Here I have collected distance to the site's neighbours, substitution energy and density of states near the Fermi level for 6 hafnium-doped crystals that contain cobalt. All values were calculated with PBEsol, using the unnamed plane-wave code.

```
crystal    crystal structure                      defect  mean distance to neighbours (Å)  substitution energy (eV)  DOS within 0.4 eV of the Fermi level (states/eV per atom)
TiCo2            cubic Laves  Hf-doped, cell of 24 atoms                            2.794                      -0.2                                                       1.38
Co                       fcc  Hf-doped, cell of 27 atoms                            2.555                      -0.1                                                       1.14
TaCo3             Cu3Au type  Hf-doped, cell of 32 atoms                            2.573                       0.2                                                       1.13
Zr6In2Co               P-62m  Hf-doped, cell of 27 atoms                            3.174                       0.2                                                       1.10
ZrTiCoSi2              I-4m2  Hf-doped, cell of 25 atoms                            3.065                       0.3                                                       0.85
Ti3Al5Co4                 Pm  Hf-doped, cell of 24 atoms                            2.733                       0.2                                                       0.76
```

In most pairs of crystals, the one with the higher density of states near the Fermi level has the lower substitution energy. For Hf-doped ZrTiCoSi2 and Hf-doped Ti3Al5Co4 the order is different: Hf-doped ZrTiCoSi2 has the higher density of states near the Fermi level (0.85 states/eV per atom versus 0.76 states/eV per atom), while its substitution energy (0.3 eV) is higher than that of Hf-doped Ti3Al5Co4 (0.2 eV). With densities of states near the Fermi level of 1.14 states/eV per atom and 1.13 states/eV per atom, Hf-doped Co and Hf-doped TaCo3 are close in density of states near the Fermi level, yet the substitution energy is -0.1 eV for Hf-doped Co and 0.2 eV for Hf-doped TaCo3. The energies listed are for neutral defects, where atoms are exchanged with the pure elements.